## Computed lattice parameter a, density and density of states near the Fermi level, crystals with the cubic Laves structure

I used SIESTA 5.4.2 with AM05 to calculate the lattice parameter a, density and density of states near the Fermi level of the 10 crystals with the cubic Laves structure in this table. The mean atomic mass column comes straight from the formula, not from the calculations.

```
crystal,a (Å),density (g/cm³),DOS within 0.2 eV of the Fermi level (states/eV per atom),mean atomic mass (u)
ZrV2,7.2744,6.7,1.9,64.4
ZrCo2,6.8070,8.8,1.2,69.7
ScNi2,6.7992,6.9,0.7,54.1
SrPd2,7.7615,8.5,0.4,100.2
FeNi2,6.4406,8.6,1.3,57.7
TaV2,7.0630,10.7,1.5,94.3
CaAl2,7.9289,2.5,0.5,31.3
CaPt2,7.6016,13.0,0.7,143.4
CaPd2,7.5945,7.7,0.5,84.3
CaGa2,7.8399,4.9,0.5,59.8
```

Of all entries, CaAl2 comes out with the largest lattice parameter a (7.9289 Å). The smallest lattice parameter a is that of FeNi2, at 6.4406 Å. On the whole, the lattice parameter a is smaller where the density of states near the Fermi level is higher. I note ZrV2 against ScNi2 as an exception: the density of states near the Fermi level is 1.9 states/eV per atom vs. 0.7 states/eV per atom, so the density of states near the Fermi level of ZrV2 is higher, while its lattice parameter a, 7.2744 Å, is larger than the 6.7992 Å I get for ScNi2.